## Electron affinity, ionisation energy, minimum direct gap and mean nearest-neighbour distance of films that contain carbon

Data: electron affinity, ionisation energy, minimum direct gap and mean nearest-neighbour distance of 11 films that contain carbon, each value calculated in the unnamed code with PBEsol.

```
crystal,crystal structure,film,electron affinity (eV),ionisation energy (eV),minimum direct gap (eV),mean nearest-neighbour distance (Å)
Ag2CO3(001),P2_1/m,9.8 Å,4.983,6.1,1.289,1.56
CdCN2(10-10),R-3m,6.1 Å,4.704,5.3,0.589,1.45
CaC2(001),I4/mmm,12.7 Å,4.573,6.0,1.511,1.68
Si5Ge4C(11-20),R3m,3.8 Å,4.500,5.1,0.669,2.19
Si3Ge4C(11-20),R3m,3.7 Å,4.320,4.9,0.767,2.17
GeSn3C2(11-20),P3m1,3.7 Å,4.220,4.8,0.694,2.17
TaSiC2(11-20),P3m1,6.4 Å,4.083,4.2,0.251,1.90
Hf2CN4(10-11),P-3m1,8.5 Å,2.819,5.6,2.838,1.71
Mg2C(111),antifluorite,12.5 Å,2.279,3.0,0.737,2.35
KCSN(010),Pbcm,9.9 Å,1.804,6.0,4.221,1.70
RbSrCO3F(11-20),–,"8 Å, O at the surface",1.690,5.3,3.618,1.84
```

The mean nearest-neighbour distance ranges from 1.45 Å for CdCN2(10-10) to 2.35 Å for Mg2C(111). Crystals with a higher ionisation energy mostly have a smaller mean nearest-neighbour distance. An exception: Si5Ge4C(11-20), with a higher ionisation energy than TaSiC2(11-20) (5.1 eV against 4.2 eV), has a mean nearest-neighbour distance of 2.19 Å, which is larger than the 1.90 Å of TaSiC2(11-20). Likewise, KCSN(010) has a higher ionisation energy than CdCN2(10-10) (6.0 eV vs. 5.3 eV) and nevertheless a larger mean nearest-neighbour distance (1.70 Å vs. 1.45 Å).